Crystals that contain gallium: minimum direct gap and effective electron mass

This data set contains 7 crystals that contain gallium. For each, GPAW with PBE+D3 provides the calculated minimum direct gap and effective electron mass.

```
crystal             minimum direct gap (eV)  electron mass (mₑ)
AlGa2InAs4 (P-4m2)                    0.337                0.03
AlGa2InAs4 (Pm)                       0.404                0.03
GaInSeS (R3m)                         0.712                0.12
GaS (P6_3/mmc)                        1.511                0.19
BaLiGaP2 (I-4m2)                      0.591                0.32
GaAlP2 (P3m1)                         1.715                0.36
AlGaTe2 (P3m1)                        0.913                0.36
```

The 3 crystals that contain indium have a mean effective electron mass of 0.06 mₑ. The others average 0.31 mₑ. The data show a tendency for the effective electron mass to follow the minimum direct gap, so crystals with a larger minimum direct gap mostly show a larger effective electron mass. GaInSeS and BaLiGaP2 run against this tendency: GaInSeS has the larger minimum direct gap (0.712 eV against 0.591 eV), yet its effective electron mass is smaller (0.12 mₑ against 0.32 mₑ).